**Calculated minimum direct gap, surface energy, electron affinity and ionisation energy for films that contain hafnium**

The table lists 12 films that contain hafnium with their minimum direct gap, surface energy, electron affinity and ionisation energy. All values were calculated with PBE in CP2K.

```
crystal,crystal structure,film,minimum direct gap (eV),surface energy (J/m²),electron affinity (eV),ionisation energy (eV)
HfC(110),zinc blende,10.7 Å,0.38,2.0,2.957,3.15
Hf2P2S(10-11),P-3m1,6.2 Å,0.60,0.9,3.299,3.81
HfWO4(100),P2_1,5.0 Å,0.61,0.8,4.474,4.84
MgHf2IN3(110),P4/mmm,4.5 Å,1.11,0.4,3.478,4.59
CaHfTeO2(100),I4mm,7.6 Å,1.25,0.6,1.875,2.96
Hf2SN2(11-20),P6_3/mmc,5.4 Å,1.67,1.5,4.977,6.37
HfSnO4(100),P-42_1m,4.8 Å,2.32,1.2,5.451,7.77
BaHfS3(11-20),P3m1,4.4 Å,2.85,0.1,2.556,5.30
HfGeO4(001),I4_1/a,5.2 Å,3.44,0.9,4.159,7.34
HfO2(001),I4_1/amd,13.2 Å,3.56,1.4,2.477,5.88
ZrHfO4(010),Pmmn,3.6 Å,3.80,0.9,2.582,6.32
HfTiO4(100),Pmn2_1,3.9 Å,4.26,0.4,3.455,7.70
```

A trend is visible. Crystals with a larger minimum direct gap mostly show a higher ionisation energy. ZrHfO4(010) is an exception. Its minimum direct gap is larger than that of HfSnO4(100) (3.80 eV against 2.32 eV). Yet its ionisation energy, 6.32 eV, is lower than that of HfSnO4(100), 7.77 eV. Of all entries, HfSnO4(100) has the highest ionisation energy (7.77 eV). At the other end stands CaHfTeO2(100), with 2.96 eV. Consider the 7 crystals that contain oxygen. Their mean ionisation energy is 6.12 eV. The remaining crystals average 4.64 eV.